Using GPAW with PBEsol, the ionisation energy and band gap were calculated for 19 films with (11-20) faces, and the results are gathered in the table. We used crystal structures relaxed earlier with LDA.

| crystal | crystal structure | film | ionisation energy (eV) | band gap (eV) |
|---|---|---|---|---|
| Ga2AsP(11-20) | R3m | 9.7 Å | 5.11 | 0.72 |
| Na2YTlF8(11-20) | – | 8 Å, Tl at the surface | 7.75 | 3.60 |
| GaInSb2(11-20) | R3m | 8.9 Å | 4.49 | 0.73 |
| Al2AsP(11-20) | P3m1 | 9.8 Å | 5.60 | 1.63 |
| Na2YScF8(11-20) | – | 8 Å, Sc at the surface | 8.15 | 6.54 |
| GaAlP2(11-20) | P3m1 | 9.6 Å | 5.64 | 1.61 |
| AlInSbP(11-20) | R3m | 4.2 Å | 5.26 | 1.74 |
| HfSiC2(11-20) | P3m1 | 10.0 Å | 3.80 | 1.35 |
| CsICl2(11-20) | R-3m | 12.0 Å | 5.72 | 2.14 |
| Cd2TeSe(11-20) | P3m1 | 11.0 Å | 5.42 | 1.31 |
| BiSb(11-20) | R3m | 6.6 Å | 4.37 | 0.22 |
| Al2GaP3(11-20) | P3m1 | 5.8 Å | 5.49 | 0.34 |
| LiGaO2(11-20) | R-3m | 4.3 Å | 5.45 | 2.11 |
| MnCdTe2(11-20) | P-3m1 | 4.1 Å | 4.98 | 0.46 |
| Cd2TeS(11-20) | P3m1 | 6.5 Å | 5.64 | 1.80 |
| ZnCdO2(11-20) | R3m | 6.6 Å | 5.74 | 0.90 |
| LiZnSb(11-20) | P6_3mc | 6.5 Å | 4.44 | 0.28 |
| GaInN2(11-20) | P3m1 | 5.0 Å | 5.27 | 0.63 |
| NaYF4(11-20) | – | 8 Å, Y at the surface | 7.38 | 6.16 |

Of all entries, Na2YScF8(11-20) shows the largest band gap, 6.54 eV, and BiSb(11-20) the smallest, 0.22 eV. There is a general trend for the ionisation energy to be higher where the band gap is larger. HfSiC2(11-20) does not fit this tendency: its band gap is larger than that of Al2GaP3(11-20) (1.35 eV against 0.34 eV), yet its ionisation energy is lower (3.80 eV against 5.49 eV). Splitting the table helps here: the 3 crystals that contain sodium average 5.43 eV in band gap, the remaining ones 1.12 eV.